# Minimum direct gaps for a set of crystals that contain gallium

The values of minimum direct gaps in this table are calculated, not measured. They come from PBEsol runs in FLEUR MaX-R8.1 for 15 crystals that contain gallium. Before these calculations, each structure had been relaxed with LDA. Unlike the other columns, the mean atomic mass follows directly from the formula.

```
crystal               minimum direct gap (eV)  mean atomic mass (u)
Al5GaN6 (P31m)                          3.872                 24.06
AlGaO3 (R3c)                            4.255                 28.94
Sc5GaN6 (P-62m)                         0.699                 31.55
Ga2O3 (R-3c)                            3.244                 37.49
YAlGaN3 (P3m1)                          1.384                 37.94
GaN (wurtzite)                          2.053                 41.87
AlGa2P3 (P3m1)                          1.987                 43.23
ScGaIn2O6 (R3)                          2.732                 44.03
La2ScGaO6 (P4/mmm)                      2.841                 48.85
Ba2GaInO4F2 (I4/mmm)                    1.480                 56.12
GaInP2 (P-4m2)                          1.033                 61.62
Ga5As3P2 (I-4m2)                        1.097                 63.53
YGaBiN3 (P3m1)                          0.432                 68.27
GaAlSb2 (P3m1)                          0.222                 85.06
AlGa2Sb3 (P3m1)                         0.372                 88.62
```

The minimum direct gap is largest for AlGaO3, with 4.255 eV. It is smallest for GaAlSb2, with 0.222 eV. Crystals with a larger minimum direct gap mostly have a lower mean atomic mass. The tendency has exceptions. La2ScGaO6 has a larger minimum direct gap than Sc5GaN6, at 2.841 eV against 0.699 eV. Yet its mean atomic mass is higher, at 48.85 u against 31.55 u. ScGaIn2O6 and YAlGaN3 form a further exception. ScGaIn2O6 has the larger minimum direct gap, 2.732 eV against 1.384 eV, yet its mean atomic mass is higher, 44.03 u against 37.94 u. The mean minimum direct gap is 2.910 eV for the 5 crystals that contain oxygen. It is 1.315 eV for the remaining ones. Calculations of this kind do not show whether all of these crystals can be made. Some exist only on paper.